Computed elastic constant C13, maximum zone-centre phonon frequency without LO shift and elastic constant C11 for crystals that contain oxygen

The elastic constant C13, maximum zone-centre phonon frequency without LO shift and elastic constant C11 of 11 crystals that contain oxygen were computed at the SevenNet-l3i5+D3(BJ) level with SevenNet. The table below gives the results. The mean atomic mass in the table was not a calculated result but followed from the formula.

| crystal | mean atomic mass (u) | C13 (GPa) | max. phonon at Γ, no LO shift (cm⁻¹) | C11 (GPa) |
|---|---|---|---|---|
| RbTlO (P4/nmm) | 101.95 | 9 | 502.1 | 16 |
| K4TaSbO6 (P3) | 46.26 | 6 | 785.8 | 84 |
| KLiTa2O6 (R3) | 50.39 | 43 | 926.0 | 167 |
| Sc2AlBiO6 (P-6m2) | 42.19 | 90 | 838.8 | 188 |
| LaScNb2O8 (I-4) | 41.47 | 86 | 767.5 | 210 |
| KLiNbSbO6 (R3) | 35.67 | 82 | 842.8 | 223 |
| MgScGaO4 (R3m) | 29.00 | 110 | 647.4 | 240 |
| MgTi2NiO6 (R3) | 27.47 | 106 | 677.6 | 301 |
| HfTiZn2O6 (R3) | 45.31 | 133 | 748.3 | 307 |
| Mg2TiGeO6 (R3) | 26.51 | 95 | 693.3 | 325 |
| Zn2SiSnO6 (R3) | 37.35 | 129 | 736.5 | 377 |

The elastic constant C11 mostly rose with the elastic constant C13 across the table. An exception appeared between Sc2AlBiO6 and KLiNbSbO6. The elastic constant C13 was 90 GPa for Sc2AlBiO6 and 82 GPa for KLiNbSbO6, but the elastic constant C11 was 188 GPa and 223 GPa, so the elastic constant C11 of Sc2AlBiO6 was lower.